Band gap and volume per atom for a set of crystals of space group R32

The table lists the band gap and volume per atom of 11 crystals of space group R32, calculated with PBE in Quantum ESPRESSO.

| crystal | band gap (eV) | volume per atom (Å³) |
|---|---|---|
| Al3GaO6 | 4.58 | 9.066 |
| LuAlO3 | 4.43 | 10.988 |
| NaLiTa2O6 | 3.04 | 11.510 |
| BaTiAl2O6 | 1.62 | 11.192 |
| Ru11Mo | 0.00 | 13.905 |
| Cr3Mo3Si2 | 0.00 | 13.186 |
| Au5Sn | 0.00 | 18.849 |
| Mg5Au | 0.00 | 20.387 |
| Hf3W3Bi2 | 0.00 | 19.869 |
| CsLiNb2Se6 | 0.00 | 25.387 |
| TiFeO3 | 0.00 | 10.519 |

In most cases, the crystals with the larger band gap have the smaller volume per atom. NaLiTa2O6 and TiFeO3 run against this tendency. NaLiTa2O6 has the larger band gap of the two (3.04 eV against 0.00 eV), yet its volume per atom is larger (11.510 Å³ against 10.519 Å³). A mean volume per atom of 10.655 Å³ is found for the 5 crystals that contain oxygen, while the other crystals average 18.597 Å³.

Measured volumes are usually slightly smaller than those from PBE. The densities reported here are thus expected to be slightly too low.